### Crystals that contain nitrogen: maximum zone-centre phonon frequency without LO shift and density

Calculations with PET-OMAD-S in UPET 0.3.1 gave the maximum zone-centre phonon frequency without LO shift and density listed here. The table holds 9 crystals that contain nitrogen.

```
crystal     structure  max. phonon at Γ, no LO shift (cm⁻¹)  density (g/cm³)
Ti2IN           P-6m2                                413.61            6.573
TiNbN          Pmn2_1                                575.31            6.815
Hf2VN3          P-3m1                                576.84           11.947
TaNbCN           Amm2                                657.39           11.570
YAlIn2N4           Pm                                678.85            5.721
ScTiCN            R3m                                701.36            4.676
YAlGa2N4         P3m1                                730.34            5.108
Al5InN6          P31m                                747.32            4.128
Si2GeSn3N8       Imm2                                849.46            6.446
```

Compare maximum zone-centre phonon frequency without LO shift and density. In most cases, the crystal with the higher maximum zone-centre phonon frequency without LO shift has the lower density. The tendency does not hold for Si2GeSn3N8 and ScTiCN. The maximum zone-centre phonon frequency without LO shift is 849.46 cm⁻¹ for Si2GeSn3N8 and 701.36 cm⁻¹ for ScTiCN. The density is 6.446 g/cm³ for Si2GeSn3N8 and 4.676 g/cm³ for ScTiCN, so higher for Si2GeSn3N8. The maximum zone-centre phonon frequency without LO shift ranges from 413.61 cm⁻¹ for Ti2IN to 849.46 cm⁻¹ for Si2GeSn3N8.